Calculated minimum optical phonon frequency and maximum zone-centre phonon frequency without LO shift of crystals that contain antimony

Calculations with PET-OMat-S in UPET 0.3.1 provide the minimum optical phonon frequency and maximum zone-centre phonon frequency without LO shift of 14 crystals that contain antimony, which are set out in the table below.

```
crystal             min. optical phonon at Γ (cm⁻¹)  max. phonon at Γ, no LO shift (cm⁻¹)
SbAs (P4/mmm)                                  42.3                                    75
InAgAu2Sb (P3m1)                               52.0                                   116
Bi3Sb (Pm)                                     31.2                                   129
In4AuSb5 (Cm)                                  28.9                                   159
Sb2Te2Se (Pm)                                  37.8                                   180
MnGeSb2TeSe4 (Cm)                             −75.7                                   195
YPt2Sb2 (I4/mmm)                              −77.0                                   199
GaSb2AsP2 (Imm2)                              −53.8                                   306
Na6SbPTe8 (Amm2)                               14.4                                   324
Al2In3Sb2As3 (R3m)                             28.4                                   341
Rb4CuSbBr3 (P-6m2)                            −25.2                                   363
Ca6SbPN2 (P4/mmm)                              86.8                                   472
AlB6Sb7 (Cm)                                   59.5                                   583
CoSb2O4 (P4_2/mbc)                             50.0                                   698
```

In this table, the minimum optical phonon frequency and the maximum zone-centre phonon frequency without LO shift do not appear to be related in any clear way. Of all the crystals listed, Ca6SbPN2 shows the highest minimum optical phonon frequency (86.8 cm⁻¹), while the lowest minimum optical phonon frequency belongs to YPt2Sb2 (−77.0 cm⁻¹).

Where the table of phonon frequencies contains a negative value, this stands for an imaginary frequency. A structure with such a mode is not stable in the form in which it was calculated.